**Computed maximum atomic spin moment and maximum atomic orbital moment for point defects in crystals that contain oxygen**

For each of 9 point defects in crystals that contain oxygen, the table shows the maximum atomic spin moment and maximum atomic orbital moment. These are calculated values (PBEsol+SOC, VASP). Before the calculations, each structure was relaxed with HSE06.

| crystal | crystal structure | defect | max. spin moment of an atom (μB) | max. orbital moment of an atom (μB) |
|---|---|---|---|---|
| YGaO3 | P6_3cm | P-doped, cell of 30 atoms | 0.24 | 0.001 |
| Li2O | Pnma | P-doped, cell of 48 atoms | 0.30 | 0.000 |
| Bi2S3O12 | C2/c | P-doped, cell of 34 atoms | 0.39 | 0.007 |
| Si2N2O | Cmc2_1 | Ir-doped, cell of 60 atoms | 0.50 | 0.017 |
| LiH3C3N3ClO3 | R3m | S-doped, cell of 56 atoms | 0.50 | 0.001 |
| LaVO4 | P2_1/c | P-doped, cell of 24 atoms | 0.56 | 0.008 |
| TiO2 | P4_2/mnm | Cr-doped, cell of 24 atoms | 1.89 | 0.075 |
| SiO2 | P4_2/mnm | Cr-doped, cell of 48 atoms | 1.91 | 0.035 |
| Ta2O5 | Pmmn | 25% Mn | 1.95 | 0.027 |

The range of maximum atomic spin moment runs from 0.24 μB for P-doped YGaO3 up to 1.95 μB for Ta2O5 with 25% Mn. Crystals with a larger maximum atomic spin moment tend to have a larger maximum atomic orbital moment as well. Ta2O5 with 25% Mn and Cr-doped TiO2 are an exception. Ta2O5 with 25% Mn has a larger maximum atomic spin moment than Cr-doped TiO2 (1.95 μB and 1.89 μB), but a smaller maximum atomic orbital moment (0.027 μB and 0.075 μB). Cr-doped TiO2 and Cr-doped SiO2 have nearly the same maximum atomic spin moment (1.89 μB and 1.91 μB) but clearly different maximum atomic orbital moment (0.075 μB and 0.035 μB).